**Table of mean nearest-neighbour distance and surface energy: films that contain nitrogen**

This table holds calculated mean nearest-neighbour distance and surface energy for 8 films that contain nitrogen. The method was PET-MAD-S 1.6, and the program was UPET.

| crystal | crystal structure | film | mean nearest-neighbour distance (Å) | surface energy (J/m²) |
|---|---|---|---|---|
| Nb3VC2N2(11-20) | P-6m2 | 9.1 Å | 2.056 | 1.958 |
| Ti2NbN3(001) | I4/mmm | 6.4 Å | 2.096 | 1.385 |
| ZrAlN2(10-10) | P-3m1 | 7.8 Å | 2.057 | 2.059 |
| Mg2SiSnN4(100) | I-4 | 4.7 Å | 1.891 | 1.746 |
| In2PN(11-20) | P3m1 | 3.9 Å | 2.150 | 0.478 |
| AlW2N(10-10) | P6_3/mmc | 7.4 Å | 2.245 | 3.085 |
| Ga2AsN(11-20) | P3m1 | 7.3 Å | 2.029 | 0.135 |
| TaVN2(11-20) | P-6m2 | 5.7 Å | 2.000 | 3.294 |

At the ends of the surface energy range stand Ga2AsN(11-20), with 0.135 J/m², and TaVN2(11-20), with 3.294 J/m². In these data, mean nearest-neighbour distance does not follow surface energy in any clear way.